Crystals that contain gallium compared by volume per atom and band gap

For 15 crystals that contain gallium, volume per atom and band gap were calculated with r2SCAN, using the unnamed code. The results are collected below. Mean atomic masses are taken from the formulas, not from the calculations.

```
crystal     structure  volume per atom (Å³)  band gap (eV)  mean atomic mass (u)
AlGa2N3        I4/mmm                   9.0           1.95                 34.74
GaN            P4/mmm                   9.8           0.00                 41.87
Ga3AlN4         P-4m2                  11.1           2.71                 36.52
GaC          wurtzite                  12.6           0.00                 40.87
GaN              Fmm2                  14.0           1.40                 41.87
GaB3As4         P-43m                  15.8           0.72                 50.23
Ga4As3N         I-42m                  19.3           0.53                 64.71
Ga3BAs4         I-42m                  20.1           1.19                 64.96
AlGa3P4            Cm                  20.3           1.90                 45.01
Ga4SbP3         P-4m2                  22.2           1.05                 61.70
Ga3AlAs4        P-43m                  22.8           1.30                 66.98
Ga3AlAs4           Cm                  22.8           1.22                 66.98
AlGa2As3         P3m1                  22.8           1.27                 65.20
Al3GaSb4        I-42m                  29.3           1.13                 79.71
GaIn      zinc blende                  30.3           0.00                 92.27
```

GaIn has the largest volume per atom in the table (30.3 Å³), and AlGa2N3 has the smallest volume per atom (9.0 Å³). In general, the mean atomic mass increases with the volume per atom, though not in every case. Compare AlGa3P4 and Ga4As3N. With 20.3 Å³, the volume per atom of AlGa3P4 is larger than the 19.3 Å³ of Ga4As3N, yet its mean atomic mass, 45.01 u, is lower than 64.71 u. The tendency likewise fails for Ga4SbP3 and Ga3BAs4. With 22.2 Å³ against 20.1 Å³, Ga4SbP3 has the larger volume per atom, while its mean atomic mass (61.70 u) is lower than that of Ga3BAs4 (64.96 u). Crystals that contain nitrogen, 5 in number, average 12.6 Å³ in volume per atom, compared with 21.9 Å³ for the rest.